### Films with (10-10) faces: work function and mean nearest-neighbour distance

The table lists the work function and mean nearest-neighbour distance of 10 films with (10-10) faces, calculated with r2SCAN+D3(BJ) in the unnamed plane-wave code.

| crystal | crystal structure | film | work function (eV) | mean nearest-neighbour distance (Å) |
|---|---|---|---|---|
| Sc2VN3(10-10) | P-3m1 | 10.7 Å | 2.926 | 2.054 |
| WMoN2(10-10) | P-3m1 | 4.9 Å | 4.612 | 2.074 |
| ScInN2(10-10) | R-3m | 4.7 Å | 3.692 | 2.098 |
| LiSc2Cu3Si3(10-10) | – | 11 Å, Li at the surface | 3.876 | 2.505 |
| Sc2CdCu3Si3(10-10) | – | 11 Å, Cd at the surface | 4.473 | 2.526 |
| MgSc2Cu3Si3(10-10) | – | 11 Å, Mg at the surface | 4.002 | 2.529 |
| ScCuSi(10-10) | – | 11 Å, Sc at the surface | 3.131 | 2.534 |
| LiZrTa(10-10) | P6_3/mmc | 16.5 Å | 3.401 | 2.636 |
| HfAl2(10-10) | P6_3/mmc | 4.5 Å | 3.881 | 2.699 |
| Zn2Al7(10-10) | P-31m | 4.2 Å | 4.368 | 2.769 |

The largest work function in the table belongs to WMoN2(10-10) (4.612 eV), the smallest to Sc2VN3(10-10) (2.926 eV). Knowing the mean nearest-neighbour distance of a crystal in this table says little about its work function. MgSc2Cu3Si3(10-10) (mean nearest-neighbour distance 2.529 Å) and ScCuSi(10-10) (mean nearest-neighbour distance 2.534 Å) are close in mean nearest-neighbour distance but differ clearly in work function, 4.002 eV against 3.131 eV.